# Calculated lattice parameter a, Young's modulus and longitudinal speed of sound of crystals with the cubic Laves structure

I ran r2SCAN calculations in the unnamed code for 15 crystals with the cubic Laves structure. The table gives the resulting lattice parameter a, Young's modulus and longitudinal speed of sound for each of them.

```json
[
  {"crystal": "ThMg2", "a (Å)": 8.551, "Young's modulus (GPa)": 54, "longitudinal speed of sound (km/s)": 3.626},
  {"crystal": "ThOs2", "a (Å)": 7.694, "Young's modulus (GPa)": 80, "longitudinal speed of sound (km/s)": 3.813},
  {"crystal": "ThRu2", "a (Å)": 7.634, "Young's modulus (GPa)": 26, "longitudinal speed of sound (km/s)": 3.871},
  {"crystal": "ThPt2", "a (Å)": 7.800, "Young's modulus (GPa)": 191, "longitudinal speed of sound (km/s)": 4.019},
  {"crystal": "ThIr2", "a (Å)": 7.675, "Young's modulus (GPa)": 216, "longitudinal speed of sound (km/s)": 4.231},
  {"crystal": "NaPt2", "a (Å)": 7.507, "Young's modulus (GPa)": 193, "longitudinal speed of sound (km/s)": 4.301},
  {"crystal": "LuNi2", "a (Å)": 7.003, "Young's modulus (GPa)": 157, "longitudinal speed of sound (km/s)": 4.438},
  {"crystal": "HfZn2", "a (Å)": 7.282, "Young's modulus (GPa)": 172, "longitudinal speed of sound (km/s)": 4.478},
  {"crystal": "ZrZn2", "a (Å)": 7.340, "Young's modulus (GPa)": 151, "longitudinal speed of sound (km/s)": 5.076},
  {"crystal": "ScIr2", "a (Å)": 7.359, "Young's modulus (GPa)": 280, "longitudinal speed of sound (km/s)": 5.146},
  {"crystal": "TiZn2", "a (Å)": 7.076, "Young's modulus (GPa)": 194, "longitudinal speed of sound (km/s)": 5.787},
  {"crystal": "V2W", "a (Å)": 6.962, "Young's modulus (GPa)": 266, "longitudinal speed of sound (km/s)": 5.831},
  {"crystal": "NbZn2", "a (Å)": 7.070, "Young's modulus (GPa)": 243, "longitudinal speed of sound (km/s)": 5.838},
  {"crystal": "ZrCo2", "a (Å)": 6.840, "Young's modulus (GPa)": 248, "longitudinal speed of sound (km/s)": 6.168},
  {"crystal": "V2Mo", "a (Å)": 6.977, "Young's modulus (GPa)": 217, "longitudinal speed of sound (km/s)": 6.566}
]
```

No crystal in the table has a lattice parameter a above that of ThMg2 (8.551 Å) or below that of ZrCo2 (6.840 Å). Crystals with a higher longitudinal speed of sound mostly have a smaller lattice parameter a. Not every pair fits. The lattice parameter a of ScIr2 is larger than that of LuNi2 (7.359 Å against 7.003 Å), although the longitudinal speed of sound of ScIr2 is higher (5.146 km/s against 4.438 km/s). I expected a steady trend along TiZn2 7.076 Å, ZrZn2 7.340 Å, HfZn2 7.282 Å, a series in which just one element moves down a group, but the lattice parameter a changes direction.